The table lists the mean nearest-neighbour distances of 7 crystals of space group R3m, calculated with PET-OMAD-S in UPET. The mean atomic mass is derived from the formula of each crystal and is not a calculated quantity.

```json
[
  {"crystal": "Si5C2", "mean atomic mass (u)": 23, "mean nearest-neighbour distance (Å)": 2.01},
  {"crystal": "Si7SnC8", "mean atomic mass (u)": 26, "mean nearest-neighbour distance (Å)": 1.90},
  {"crystal": "NbVPC", "mean atomic mass (u)": 47, "mean nearest-neighbour distance (Å)": 2.19},
  {"crystal": "SnC", "mean atomic mass (u)": 65, "mean nearest-neighbour distance (Å)": 2.18},
  {"crystal": "In3BAs4", "mean atomic mass (u)": 82, "mean nearest-neighbour distance (Å)": 2.43},
  {"crystal": "GaAuTeSe", "mean atomic mass (u)": 118, "mean nearest-neighbour distance (Å)": 2.50},
  {"crystal": "GaInBiSb", "mean atomic mass (u)": 129, "mean nearest-neighbour distance (Å)": 2.75}
]
```

GaInBiSb shows the largest mean nearest-neighbour distance, 2.75 Å, while Si7SnC8 shows the smallest mean nearest-neighbour distance, 1.90 Å. As a rule, though with exceptions, the crystals with a larger mean nearest-neighbour distance also have a higher mean atomic mass. Si5C2 and Si7SnC8 run against this tendency: Si5C2 has the larger mean nearest-neighbour distance (2.01 Å against 1.90 Å), yet its mean atomic mass is lower (23 u against 26 u). Calculations of this kind say nothing about whether each of these crystals can be prepared. Several are hypothetical.